The table below lists the calculated surface energy and minimum direct gap of 15 films with (110) faces. All values were obtained with PBE in GPAW.

<table>
<tr><th>crystal</th><th>crystal structure</th><th>film</th><th>surface energy (J/m²)</th><th>minimum direct gap (eV)</th></tr>
<tr><td>KCl(110)</td><td>rock salt</td><td>6.8 Å</td><td>0.264</td><td>4.07</td></tr>
<tr><td>RbKIBr(110)</td><td>P4/mmm</td><td>14.1 Å</td><td>0.087</td><td>4.00</td></tr>
<tr><td>SiGeO4(110)</td><td>C222_1</td><td>10.1 Å</td><td>0.994</td><td>3.93</td></tr>
<tr><td>NaH(110)</td><td>rock salt</td><td>3.4 Å</td><td>0.404</td><td>3.28</td></tr>
<tr><td>TaAlO4(110)</td><td>I4_1md</td><td>9.2 Å</td><td>1.138</td><td>2.83</td></tr>
<tr><td>KTlI2(110)</td><td>P4/mmm</td><td>15.3 Å</td><td>0.099</td><td>2.60</td></tr>
<tr><td>CaO(110)</td><td>rock salt</td><td>8.6 Å</td><td>1.586</td><td>2.04</td></tr>
<tr><td>AlP(110)</td><td>zinc blende</td><td>11.6 Å</td><td>0.897</td><td>1.69</td></tr>
<tr><td>ZnTe(110)</td><td>zinc blende</td><td>19.7 Å</td><td>0.251</td><td>1.41</td></tr>
<tr><td>HfGeTe4(110)</td><td>Cmc2_1</td><td>3.8 Å</td><td>0.299</td><td>1.31</td></tr>
<tr><td>GaSb(110)</td><td>zinc blende</td><td>4.4 Å</td><td>0.365</td><td>1.29</td></tr>
<tr><td>In2Se3(110)</td><td>Imm2</td><td>11.6 Å</td><td>0.280</td><td>1.29</td></tr>
<tr><td>PbSnS2(110)</td><td>Pmc2_1</td><td>5.9 Å</td><td>0.185</td><td>1.19</td></tr>
<tr><td>ZnGeP2(110)</td><td>I-42d</td><td>7.8 Å</td><td>0.733</td><td>1.09</td></tr>
<tr><td>TiC(110)</td><td>zinc blende</td><td>11.7 Å</td><td>1.883</td><td>0.35</td></tr>
</table>

The largest minimum direct gap in the table belongs to KCl(110) (4.07 eV), and the smallest belongs to TiC(110) (0.35 eV). The data give no clear sign that the minimum direct gap depends on the surface energy in this set. For the 3 crystals that contain potassium, the mean minimum direct gap comes to 3.56 eV, against 1.81 eV for all others.